The following table contains the mean nearest-neighbour distance and density of 10 crystals that contain nitrogen. None of the values are measured. They were obtained from calculations with PET-MAD-S 1.6 in UPET. The mean atomic mass is derived from the composition given by the formula, not from any calculation.

```
crystal     structure  mean nearest-neighbour distance (Å)  density (g/cm³)  mean atomic mass (u)
Hf2Ti3N5         R-3m                                2.168             9.10                    57
HfSi2N4         I-42d                                1.781             6.62                    42
AlB3N4           P3m1                                1.586             3.41                    14
InAgIN     I2_12_12_1                                2.320             6.24                    91
Ga2AsN          F-43m                                2.120             5.57                    57
FeN       zinc blende                                1.814             6.31                    35
Ti8N5           P-4m2                                2.052             5.02                    35
ScB3N4           P3m1                                1.615             3.57                    17
Nb4N3          I4/mmm                                2.178             8.21                    59
NbMo2N3        P6_322                                2.192             8.79                    54
```

As a rule, though not without exceptions, the crystals whose mean nearest-neighbour distance is larger are also those whose mean atomic mass is higher. A case that does not fit is that of Ti8N5 and HfSi2N4. The mean nearest-neighbour distance is 2.052 Å for Ti8N5 and 1.781 Å for HfSi2N4, and the mean atomic mass is 35 u and 42 u, so the crystal with the larger mean nearest-neighbour distance here has the lower mean atomic mass. The mean nearest-neighbour distance ranges from 1.586 Å for AlB3N4 to 2.320 Å for InAgIN.